The table below lists the maximum atomic spin moment and gap between filled and empty levels of 7 point defects in crystals that contain carbon, all calculated with PBE0@PBE in GPAW 26.7.0. The geometries used here come from an earlier relaxation with PBE.

```
crystal    crystal structure                                     defect  max. spin moment of an atom (μB)  gap between filled and empty levels (eV)
NaLiC2                    C2  C vacancy (site 3 of 3), cell of 23 atoms                              0.47                                      2.56
CaMgC4                    Cm  C vacancy (site 4 of 4), cell of 23 atoms                              0.47                                      2.32
K2PdC2                 P-3m1                C vacancy, cell of 29 atoms                              0.38                                      2.51
SiC                   P6_3mc                                   16.7% Sb                              0.23                                      1.84
SiSnC2                  P3m1           C interstitial, cell of 37 atoms                              0.23                                      1.88
Mg2C2S3O3                 C2                  N-doped, cell of 30 atoms                              0.19                                      2.13
Na2CO3                  C2/m                  B-doped, cell of 48 atoms                              0.17                                      1.80
```

Of the crystals in the table, the C vacancy in NaLiC2 has the largest gap between filled and empty levels, at 2.56 eV, and B-doped Na2CO3 the smallest, at 1.80 eV. On the whole, the gap between filled and empty levels is larger in crystals whose maximum atomic spin moment is larger, although not in every case. The tendency breaks down for SiC with 16.7% Sb and N-doped Mg2C2S3O3: SiC with 16.7% Sb has the larger maximum atomic spin moment of the two (0.23 μB against 0.19 μB), yet its gap between filled and empty levels (1.84 eV) is smaller than that of N-doped Mg2C2S3O3 (2.13 eV).